For this table we took 8 crystals of four elements and ran rSCAN calculations in VASP 6.6.1 to get their degrees of spin polarisation near the Fermi level. Before any of this, the crystal structures had been relaxed with r2SCAN. We did not compute the mean atomic mass. We just read it off the chemical formula.

| crystal | degree of spin polarisation (%) | mean atomic mass (u) |
|---|---|---|
| Hf2Cr3CN4 (R-3m) | 13 | 58 |
| ZrCr2MoN4 (P3m1) | 14 | 43 |
| FeNi2Ir3Si3 (P3m1) | 15 | 93 |
| CoNi2Ir3Si3 (P3m1) | 21 | 93 |
| Fe5Ni2Pd2Pt (P4mm) | 60 | 80 |
| AlIn2RuO6 (R-3) | 99 | 45 |
| La2AlRuO6 (R-3) | 100 | 50 |
| BaY2FeO6 (R-3) | 100 | 47 |

The 3 crystals that contain oxygen had a mean degree of spin polarisation near the Fermi level of 100 %, compared with 25 % for the others. Here mean atomic mass did not follow degree of spin polarisation near the Fermi level in either direction in any clear way.